This table holds effective hole mass, Debye temperature, elastic constant C44 and lattice parameter a of 7 crystals with the half-Heusler structure that contain silicon. Each value is a PBEsol result from GPAW.

\begin{tabular}{lrrrr}
\hline
crystal & hole mass (mₑ) & elastic Debye temperature (K) & C44 (GPa) & a (Å) \\
\hline
HfPtSi & 0.4 & 305 & 86 & 6.0485 \\
KAlSi & 0.1 & 314 & 7 & 6.6557 \\
HfPdSi & 0.5 & 329 & 83 & 6.0123 \\
HfNiSi & 0.7 & 419 & 94 & 5.7343 \\
NbCoSi & 0.5 & 556 & 115 & 5.5760 \\
TiNiSi & 1.1 & 598 & 110 & 5.5205 \\
VCoSi & 0.7 & 616 & 118 & 5.3757 \\
\hline
\end{tabular}

Elastic constant C44 and lattice parameter a tend to move in opposite directions. A higher elastic constant C44 usually comes with a smaller lattice parameter a. Against the trend, HfPtSi has a higher elastic constant C44 than HfPdSi, 86 GPa against 83 GPa, and a lattice parameter a that is larger, 6.0485 Å against 6.0123 Å.

VCoSi has the highest elastic constant C44 in the table, 118 GPa. KAlSi has the lowest, 7 GPa. Down the group the elastic constant C44 shows no consistent rise or fall: HfNiSi 94 GPa, HfPdSi 83 GPa, HfPtSi 86 GPa.